The table lists the formation energy, minimum direct gap, effective electron mass and density of 8 crystals of three elements. All values were calculated with MS-B86bl in VASP.

| crystal | formation energy (eV/atom) | minimum direct gap (eV) | electron mass (mₑ) | density (g/cm³) |
|---|---|---|---|---|
| Ba3SeS2 (P-3m1) | -2.161 | 2.7 | 0.456 | 4.388 |
| KCdF3 (cubic perovskite) | -2.289 | 4.9 | 0.463 | 3.826 |
| NaCdF3 (cubic perovskite) | -2.128 | 4.8 | 0.478 | 3.635 |
| CaSiAs2 (I-42d) | -0.585 | 1.8 | 0.470 | 3.641 |
| SrMgO2 (P4/mmm) | -2.260 | 2.2 | 0.282 | 4.140 |
| Ca3SeS2 (P-3m1) | -2.127 | 3.4 | 0.433 | 2.906 |
| Sr3SeS2 (P-3m1) | -2.154 | 3.3 | 0.425 | 3.792 |
| Al6SbP5 (P3m1) | -0.547 | 0.8 | 0.359 | 2.732 |

- The density ranges from 2.732 g/cm³ for Al6SbP5 to 4.388 g/cm³ for Ba3SeS2.
- Crystals with a higher formation energy tend to have a lower density.
- Ba3SeS2 and KCdF3 go against this trend. The formation energy of Ba3SeS2 is higher (-2.161 eV/atom against -2.289 eV/atom). Yet its density is higher: 4.388 g/cm³ against 3.826 g/cm³.
- NaCdF3 and Ca3SeS2 nearly match in formation energy: -2.128 eV/atom against -2.127 eV/atom. In density they do not: 3.635 g/cm³ against 2.906 g/cm³.